This table covers 18 films with (10-10) faces. For each crystal it gives the density of states near the Fermi level and work function. The values come from calculations with LDA in SIESTA. Before these calculations, all structures were relaxed with PBE.

| crystal | crystal structure | film | DOS within 0.2 eV of the Fermi level (states/eV per atom) | work function (eV) |
|---|---|---|---|---|
| FeTe(10-10) | NiAs type | 7.1 Å | 1.473 | 4.702 |
| CoAg(10-10) | R-3m | 5.5 Å | 1.338 | 4.683 |
| MnFeTe2(10-10) | P-3m1 | 3.6 Å | 1.333 | 4.709 |
| FeNi(10-10) | R-3m | 5.8 Å | 1.202 | 4.608 |
| CrSb(10-10) | NiAs type | 3.5 Å | 1.067 | 4.882 |
| MnTe(10-10) | NiAs type | 11.0 Å | 0.738 | 4.881 |
| ZrTiN2(10-10) | R-3m | 3.6 Å | 0.723 | 3.281 |
| BaCu(10-10) | P6_3/mmc | 7.8 Å | 0.686 | 1.844 |
| NiCu2Ag(10-10) | P-3m1 | 9.2 Å | 0.646 | 5.035 |
| TiVC2(10-10) | R-3m | 4.3 Å | 0.617 | 4.279 |
| RbC8(10-10) | P6/mmm | 12.9 Å | 0.513 | 2.640 |
| Mg5Au(10-10) | R32 | 7.7 Å | 0.487 | 3.251 |
| NbN(10-10) | NiAs type | 7.7 Å | 0.478 | 3.316 |
| PdTe2(10-10) | CdI2 type | 17.7 Å | 0.447 | 4.960 |
| MgAl(10-10) | R-3m | 5.3 Å | 0.423 | 3.739 |
| Ta2NbN3(10-10) | P-62c | 13.6 Å | 0.391 | 4.547 |
| GaSe(10-10) | NiAs type | 6.5 Å | 0.355 | 5.022 |
| YAgPb(10-10) | P-62m | 19.6 Å | 0.259 | 2.984 |

Sort the crystals by work function. The density of states near the Fermi level then follows no clear trend. The mean work function is 4.813 eV for the 4 crystals that contain tellurium. It is 3.865 eV for the others.